This table collects the calculated bulk modulus and volume per atom of 12 crystals that contain yttrium. All values come from MACE-MPA-0+D3(BJ) calculations carried out in MACE.

```
crystal             structure  bulk modulus (GPa)  volume per atom (Å³)
YScIn2N4                 C2/m              156.22                  12.7
La2YCu3O6                C2/m              109.59                  17.2
YAlO3        cubic perovskite              202.54                  10.0
Y2Sc2InN5                I4mm              179.87                  12.9
YSc2In3N6                C2/m              186.02                  12.5
Y2ZrHgO6               P2_1/c               72.21                  14.7
Ba2YTaO6               P4/mmm              136.96                  15.4
LaYSc2O6                P-3m1              146.30                  14.3
Y2ScInN4                 P2/m              173.79                  13.1
YAlCO                  P6_3mc              156.26                  13.3
Y2ScCu2AgO6                C2              113.18                  15.0
YAlN2                    P3m1              140.71                  14.1
```

Of the crystals listed, YAlO3 has the highest bulk modulus (202.54 GPa) and Y2ZrHgO6 the lowest bulk modulus (72.21 GPa). There is a general tendency for a higher bulk modulus to be accompanied by a smaller volume per atom. The tendency does not hold for Ba2YTaO6 and Y2ZrHgO6. Here the crystal with the higher bulk modulus, Ba2YTaO6 (136.96 GPa against 72.21 GPa), has the larger volume per atom (15.4 Å³ against 14.7 Å³).